# Computed maximum shift of a host atom and gap between filled and empty levels for boron vacancies

For 11 boron vacancies, the maximum shift of a host atom and gap between filled and empty levels have been calculated with r2SCAN, using the unnamed code. The results are collected in the table below.

| crystal | crystal structure | defect | max. shift of a host atom (Å) | gap between filled and empty levels (eV) |
|---|---|---|---|---|
| Al3BN4 | Cmc2_1 | B vacancy, cell of 31 atoms | 0.4 | 0.1 |
| Mg3BN3 | P4/mmm | B vacancy, cell of 55 atoms | 0.3 | 0.0 |
| B4C | R-3m | B vacancy (next to 5 B and 1 C), cell of 59 atoms | 0.2 | 0.4 |
| GaB2As2N | P3m1 | B vacancy (next to 1 N), cell of 53 atoms | 0.2 | 0.0 |
| BPO4 | I-4 | B vacancy, cell of 47 atoms | 0.2 | 1.0 |
| BN | wurtzite | B vacancy, cell of 47 atoms | 0.1 | 1.1 |
| KZn2BBr2O3 | R32 | B vacancy, cell of 35 atoms | 0.1 | 0.3 |
| RbBe2BO3F2 | R32 | B vacancy, cell of 35 atoms | 0.1 | 0.0 |
| InBO3 | R-3c | B vacancy, cell of 39 atoms | 0.0 | 0.7 |
| BP | zinc blende | B vacancy, cell of 53 atoms | 0.0 | 0.0 |
| BAs | zinc blende | B vacancy, cell of 53 atoms | 0.0 | 0.0 |

No clear relation between gap between filled and empty levels and maximum shift of a host atom is apparent in this table.